Calculated minimum direct gaps for crystals that contain mercury

For 7 crystals that contain mercury, the table reports the minimum direct gaps. These are calculated values: GPAW 26.7.0 was used with PBEsol throughout. The geometries were not relaxed with the method used for the values here, but with r2SCAN. Unlike the other columns, the mean atomic mass was not calculated but taken from the formula of each crystal.

```
crystal	structure	minimum direct gap (eV)	mean atomic mass (u)
MgCdHg2Te4	Pmm2	0.25	131.0
Sr2HgB2O6	R-3m	1.44	44.9
HgGeS	P3m1	1.42	101.8
ZnHgS2	P6_3mc	0.30	82.5
MgAg2HgAs2S6	P1	1.46	65.2
HgP4	P2_1/c	0.62	64.9
HgSn2C3N6	C2/m	1.66	46.5
```

In most cases, a crystal whose minimum direct gap is larger has a mean atomic mass that is lower, although there are exceptions. HgGeS and ZnHgS2 go against this tendency. The minimum direct gap of HgGeS (1.42 eV) is larger than that of ZnHgS2 (0.30 eV), yet its mean atomic mass (101.8 u) is higher than the mean atomic mass of ZnHgS2 (82.5 u).